The table below lists the effective hole mass and minimum direct gap of 8 crystals of space group P3m1, calculated with RPBE in GPAW. The geometries were taken from an earlier relaxation carried out with PBEsol. Mean atomic masses are included for reference. They follow from the formula and are not outputs of the calculations.

| crystal | mean atomic mass (u) | hole mass (mₑ) | minimum direct gap (eV) |
|---|---|---|---|
| ScGaSb2 | 89.5 | 0.167 | 0.62 |
| ScGaAs2 | 66.1 | 0.219 | 1.04 |
| Mg2ZnCdO4 | 36.3 | 1.190 | 1.12 |
| ZnBeTeSe | 70.2 | 0.309 | 1.30 |
| AlInP2 | 50.9 | 0.316 | 1.78 |
| InAlN2 | 42.5 | 0.408 | 1.00 |
| ScGaP2 | 44.2 | 0.342 | 1.58 |
| AlGaInP3 | 50.7 | 0.264 | 1.28 |

The effective hole mass ranges from 0.167 mₑ for ScGaSb2 to 1.190 mₑ for Mg2ZnCdO4. There is a general tendency for the effective hole mass to be smaller in crystals with a higher mean atomic mass. One departure from the trend concerns ZnBeTeSe and ScGaAs2. With a mean atomic mass of 70.2 u, ZnBeTeSe lies above ScGaAs2 at 66.1 u, but its effective hole mass, 0.309 mₑ, is larger than that of ScGaAs2, 0.219 mₑ. Among the crystals in the table, 4 contain gallium. Their mean effective hole mass is 0.248 mₑ, while that of the rest is 0.556 mₑ.